## Computed change in volume per atom and distance to the site's neighbours of sulfur-doped crystals

The table lists change in volume per atom and distance to the site's neighbours for 18 sulfur-doped crystals. I calculated every value with GFN1-xTB, running tblite 0.8.0.

```
crystal        crystal structure                                                              defect  change in volume (%)  mean distance to neighbours (Å)
AlGa4As5                     I-4                                           S-doped, cell of 30 atoms                 1.486                           2.5200
Al2GaAs2P                   P3m1                                           S-doped, cell of 24 atoms                 1.413                           2.3917
AlP                     wurtzite                                           S-doped, cell of 36 atoms                 1.409                           2.4448
Al2Ga3As2P3                   Cm                                           S-doped, cell of 30 atoms                 1.369                           2.4333
Al2Ga3P5                     R3m                                           S-doped, cell of 30 atoms                 1.266                           2.4483
Al5GaAs6                    Pmm2                                           S-doped, cell of 24 atoms                 1.210                           2.4677
GaAs                       I-4m2    S-doped, −3% biaxial strain in the (001) plane, cell of 32 atoms                 1.067                           2.4847
Al6SbAsP4                     Cm                                           S-doped, cell of 36 atoms                 0.990                           2.4218
Al2GaIn2P5                   R3m                                           S-doped, cell of 30 atoms                 0.967                           2.5006
Al4In4AsP7                    P2                                           S-doped, cell of 32 atoms                 0.885                           2.5048
B2PN                        P3m1                                           S-doped, cell of 48 atoms                 0.637                           1.9677
In4AsP3                     Amm2                                           S-doped, cell of 32 atoms                 0.361                           2.6090
AlInP2                      P3m1                                           S-doped, cell of 36 atoms                 0.300                           2.5659
In2AsP                      C222    S-doped, +1% biaxial strain in the (110) plane, cell of 32 atoms                 0.206                           2.6154
Al3Ga2InAs3P3                 Cm                                           S-doped, cell of 36 atoms                 0.037                           2.5086
BP                         I-4m2  S-doped, +1.6% biaxial strain in the (001) plane, cell of 32 atoms                -0.255                           2.0191
BAs                  zinc blende                                           S-doped, cell of 32 atoms                -0.712                           2.0096
SiSn                        Pmma                                           S-doped, cell of 32 atoms                -3.203                           2.5826
```

In terms of distance to the site's neighbours, the range runs from 1.9677 Å for S-doped B2PN up to 2.6154 Å for S-doped In2AsP. Between the distance to the site's neighbours and the change in volume per atom there is no clear connection in these results.